Crystals of space group Pmm2: Young's modulus, minimum optical phonon frequency, Debye temperature and mean nearest-neighbour distance

In this exercise we work with 10 crystals of space group Pmm2, whose Young's modulus, minimum optical phonon frequency, Debye temperature and mean nearest-neighbour distance were computed at the EAM level in LAMMPS.

| crystal | Young's modulus (GPa) | min. optical phonon at Γ (cm⁻¹) | elastic Debye temperature (K) | mean nearest-neighbour distance (Å) |
|---|---|---|---|---|
| FeCo7 | 163.2 | 78 | 394.6 | 2.5025 |
| Fe2CoNi4Pt | 162.6 | 112 | 349.4 | 2.5013 |
| NiCu2Pt | 154.7 | 85 | 304.0 | 2.5116 |
| Fe2Co2Ni3Pt | 154.0 | 111 | 339.4 | 2.5052 |
| Fe3CoNi5Pd3 | 140.2 | 84 | 340.2 | 2.5482 |
| FeNi2Pd | 136.3 | 113 | 335.3 | 2.5284 |
| FeCo2Pd | 129.9 | 102 | 325.3 | 2.5475 |
| Fe2PdPt | 112.6 | 72 | 250.2 | 2.5613 |
| Ni2AgAu | 101.1 | 68 | 239.8 | 2.6796 |
| NiCu5AgPt | 100.9 | 90 | 262.6 | 2.5427 |

Debye temperature and Young's modulus tend to move together here, a higher Debye temperature mostly coming with a higher Young's modulus. Fe3CoNi5Pd3 runs against this trend. Its Debye temperature is higher than that of NiCu2Pt (340.2 K against 304.0 K), yet its Young's modulus is lower (140.2 GPa against 154.7 GPa). The 5 crystals that contain cobalt have a mean Young's modulus of 150.0 GPa. The others average 121.1 GPa. Of all entries, FeCo7 shows the highest Young's modulus (163.2 GPa), while NiCu5AgPt shows the lowest (100.9 GPa).